# Outward shift of the neighbours and maximum gap near the Fermi level for a set of point defects in crystals that contain tin

Listed here are 13 point defects in crystals that contain tin together with their outward shift of the neighbours and maximum gap near the Fermi level, each obtained from an LDA calculation in VASP 6.6.1.

| crystal | crystal structure | defect | mean outward shift of neighbours (Å) | max. gap near the Fermi level (eV) |
|---|---|---|---|---|
| MgSn2Br6 | P-31m | Mg-on-Sn antisite, cell of 27 atoms | -0.246 | 1.8 |
| Zn2GeSnO6 | R3 | Ge-on-Sn antisite, cell of 40 atoms | -0.132 | 2.0 |
| SiGeSn2O8 | C2/m | Ge-on-Sn antisite, cell of 36 atoms | -0.114 | 1.5 |
| ZrSnS4 | Imma | S-on-Sn antisite, cell of 24 atoms | -0.089 | 0.3 |
| Sn3Se5S | P3m1 | S-on-Se antisite (site 2 of 5), cell of 36 atoms | -0.023 | 0.4 |
| MgZnSn2O6 | R3 | Zn-on-Sn antisite (site 2 of 2), cell of 40 atoms | -0.013 | 2.0 |
| Sn4Se3S5 | R3m | S-on-Se antisite, cell of 24 atoms | -0.010 | 0.4 |
| Hf3SnO8 | P3m1 | Sn-on-Hf antisite (site 3 of 3), cell of 36 atoms | -0.004 | 3.2 |
| Si4SnC5 | Cm | C vacancy (site 3 of 5), cell of 29 atoms | 0.012 | 1.1 |
| NaSnP | P6_3mc | Na vacancy, cell of 23 atoms | 0.033 | 0.5 |
| SnSiO4 | P-42_1m | Sn-on-Si antisite, cell of 24 atoms | 0.172 | 2.5 |
| RbKSn2O3 | R-3m | K vacancy, cell of 27 atoms | 0.178 | 1.1 |
| SnC | zinc blende | Sn vacancy, cell of 31 atoms | 0.180 | 0.6 |

The outward shift of the neighbours ranges from -0.246 Å for the Mg-on-Sn antisite in MgSn2Br6 to 0.180 Å for the Sn vacancy in SnC. In this table, the outward shift of the neighbours and the maximum gap near the Fermi level show no clear relation to each other.